We calculate the volume per atom and band gap of 8 crystals of space group P1 with PBEsol, using VASP, and collect the results in the table below. We take the mean atomic mass directly from the formula, not from the calculations.

| crystal | volume per atom (Å³) | mean atomic mass (u) | band gap (eV) |
|---|---|---|---|
| K2AuH3 | 22 | 46 | 1.73 |
| AlGaInBAs4 | 22 | 65 | 0.09 |
| ScAl3N4 | 11 | 23 | 3.38 |
| GaAlN2 | 11 | 31 | 2.94 |
| TiAl3 | 16 | 32 | 0.00 |
| Hf8Si13 | 18 | 85 | 0.00 |
| Sc5Al11N16 | 12 | 23 | 3.46 |
| MgH2 | 9 | 9 | 0.00 |

The table shows a tendency for the mean atomic mass to increase with the volume per atom. K2AuH3 departs from this tendency. Its volume per atom is larger than that of Hf8Si13 (22 Å³ against 18 Å³), but its mean atomic mass is lower (46 u against 85 u). For the 3 crystals that contain nitrogen, the mean volume per atom is 11 Å³, compared with 17 Å³ for the rest.